Table of bulk modulus, minimum optical phonon frequency, transverse speed of sound and longitudinal speed of sound for crystals that contain indium

Using UPET 0.3.1 with PET-OMat-S, we calculated the bulk modulus, minimum optical phonon frequency, transverse speed of sound and longitudinal speed of sound for 11 crystals that contain indium. The table shows what came out.

| crystal | structure | bulk modulus (GPa) | min. optical phonon at Γ (cm⁻¹) | transverse speed of sound (km/s) | longitudinal speed of sound (km/s) |
|---|---|---|---|---|---|
| InAu2PdSb | P3m1 | 78.49 | 62.56 | 0.97 | 2.906 |
| In2CuAuSn6 | C2 | 47.53 | 37.56 | 1.30 | 2.877 |
| AlIn4SbAs5P | Cm | 45.30 | 36.23 | 1.76 | 3.663 |
| In3Ni2Au | Cmmm | 95.28 | 56.27 | 1.95 | 3.890 |
| InBSb2 | P-4m2 | 55.37 | 51.04 | 1.96 | 3.837 |
| AlIn7Sb2N6 | Pm | 41.19 | 34.02 | 2.04 | 3.530 |
| In3SbP2 | I-4m2 | 48.38 | 45.12 | 2.20 | 4.034 |
| InCo2Ni | I4/mmm | 149.84 | 130.68 | 2.23 | 4.782 |
| GaIn3P4 | P-43m | 62.60 | 63.56 | 2.74 | 4.898 |
| InBPN | R3m | 122.00 | 137.59 | 3.63 | 6.475 |
| YScInN3 | Imm2 | 161.28 | 116.42 | 3.92 | 6.841 |

As a rule of thumb for this table, the bulk modulus is higher in crystals whose minimum optical phonon frequency is higher. Not every pair fits. GaIn3P4 has a minimum optical phonon frequency of 63.56 cm⁻¹ and In3Ni2Au one of 56.27 cm⁻¹, so the minimum optical phonon frequency of GaIn3P4 is higher, but the bulk modulus of GaIn3P4 is lower: 62.60 GPa, compared with 95.28 GPa for In3Ni2Au.